## Band gap and mean nearest-neighbour distance for crystals that contain gallium

The data set covers 6 crystals that contain gallium. For each crystal it gives band gap and mean nearest-neighbour distance, calculated with SCAN using GPAW.

```
crystal             band gap (eV)  mean nearest-neighbour distance (Å)
Ga3InP4 (P-43m)              1.57                               2.4007
Al2Ga2As3P (P-4m2)           1.54                               2.4270
Ga2AsP (P3m1)                1.23                               2.3960
LiGa2Ni (Heusler)            0.00                               2.5185
ScGa3 (Cu3Au type)           0.00                               2.8785
LiGa2Ru (Heusler)            0.00                               2.5863
```

The mean nearest-neighbour distance ranges from 2.3960 Å for Ga2AsP to 2.8785 Å for ScGa3. The mean nearest-neighbour distances mostly run against the band gaps. A crystal with a larger band gap usually has a smaller mean nearest-neighbour distance. Ga3InP4 and Ga2AsP run against this tendency. The band gap of Ga3InP4 is larger, at 1.57 eV against 1.23 eV. Yet its mean nearest-neighbour distance is larger, at 2.4007 Å against 2.3960 Å.